### Crystals of three elements: effective electron mass and minimum direct gap

For 6 crystals of three elements, the table gives the effective electron mass and minimum direct gap. These are calculated values, obtained with AM05 in SIESTA. We did not relax the structures with the same method: that step had already been done with HSE06. The mean atomic mass column is read off the formula of each crystal and was not calculated.

\begin{tabular}{lrrrr}
\hline
crystal & structure & electron mass (mₑ) & minimum direct gap (eV) & mean atomic mass (u) \\
\hline
Li2MoO4 & spinel & 2.2 & 4.0 & 25 \\
CuScO2 & R-3m & 0.7 & 2.3 & 35 \\
GaCuO2 & R-3m & 0.4 & 1.6 & 41 \\
ScInS2 & P6\_3/mmc & 0.4 & 1.4 & 56 \\
Au2MoO4 & spinel & 1.6 & 0.6 & 79 \\
Ga2TeSe2 & P1 & 0.2 & 1.2 & 85 \\
\hline
\end{tabular}

The minimum direct gap is largest for Li2MoO4, at 4.0 eV, and smallest for Au2MoO4, at 0.6 eV. On the whole, the minimum direct gap is smaller where the mean atomic mass is higher, although this is a tendency and not a strict rule. Ga2TeSe2 and Au2MoO4 go against the tendency. Although the mean atomic mass of Ga2TeSe2 is higher (85 u versus 79 u), its minimum direct gap is larger than that of Au2MoO4 (1.2 eV versus 0.6 eV).